# A data brief on crystals of three elements: bulk modulus and shear modulus

Listed here are 9 crystals of three elements together with their bulk modulus and shear modulus. The values come from PET-OMat-S calculations run in UPET.

```
crystal   structure  bulk modulus (GPa)  shear modulus (GPa)
ZrHf5N8         I-4                 141                 28.6
TiVSi2         Cmmm                 145                 59.1
Ni7RuSi8         Cm                 169                 69.7
MgCoO2       Pmn2_1                 124                 36.6
NbNi6Mo      P2_1/m                 219                 88.3
CdPb2Se3       Immm                  48                 20.2
K5Cd2As3     I4/mmm                  21                 12.1
Ta5NbN6        Imm2                 310                176.1
LiMgAs       P4/nmm                  52                 39.2
```

The shear modulus ranges from 12.1 GPa for K5Cd2As3 to 176.1 GPa for Ta5NbN6. In most cases, a crystal whose bulk modulus is higher also has a higher shear modulus. The trend does not hold for ZrHf5N8 and LiMgAs. Although ZrHf5N8 has a higher bulk modulus (141 GPa versus 52 GPa), its shear modulus is lower, at 28.6 GPa compared with 39.2 GPa.